Calculated maximum shift of a host atom and outward shift of the neighbours of point defects in crystals that contain phosphorus

For 11 point defects in crystals that contain phosphorus, the table reports the maximum shift of a host atom and outward shift of the neighbours. All entries come from PBE calculations that we run in the unnamed plane-wave code.

```
crystal     crystal structure                                                                 defect  max. shift of a host atom (Å)  mean outward shift of neighbours (Å)
Al2PN                    P3m1                                     Al-on-P antisite, cell of 36 atoms                           0.46                                  0.03
Al3As2P                  Imm2                                            P vacancy, cell of 29 atoms                           0.28                                 -0.20
In4SbAsP2                Amm2                                    In-on-Sb antisite, cell of 32 atoms                           0.28                                  0.01
AlGa4P5                  Imm2                    P vacancy (next to 2 Al and 2 Ga), cell of 29 atoms                           0.23                                 -0.20
Al7As6P                   R3m                      Al-on-As antisite (site 4 of 6), cell of 56 atoms                           0.16                                  0.11
GaP               zinc blende                                           Ga vacancy, cell of 31 atoms                           0.10                                 -0.10
Nb4PC2S                 P-6m2  C vacancy, +2.4% biaxial strain in the (0001) plane, cell of 31 atoms                           0.08                                  0.03
Ga2AsP                  P-4m2                                     P-on-As antisite, cell of 32 atoms                           0.07                                 -0.06
Al6GaAs2P5                R3m                       As-on-P antisite (site 1 of 5), cell of 42 atoms                           0.06                                  0.06
Co3Ni3P4                 Pmm2                            Ni vacancy (11-fold site), cell of 29 atoms                           0.06                                 -0.02
FeCo2MoP2               P-62m                                    Co-on-Fe antisite, cell of 36 atoms                           0.02                                  0.00
```

The largest maximum shift of a host atom belongs to the Al-on-P antisite in Al2PN (0.46 Å) and the smallest maximum shift of a host atom to the Co-on-Fe antisite in FeCo2MoP2 (0.02 Å). Across the table, the outward shift of the neighbours gives no clear indication of the maximum shift of a host atom.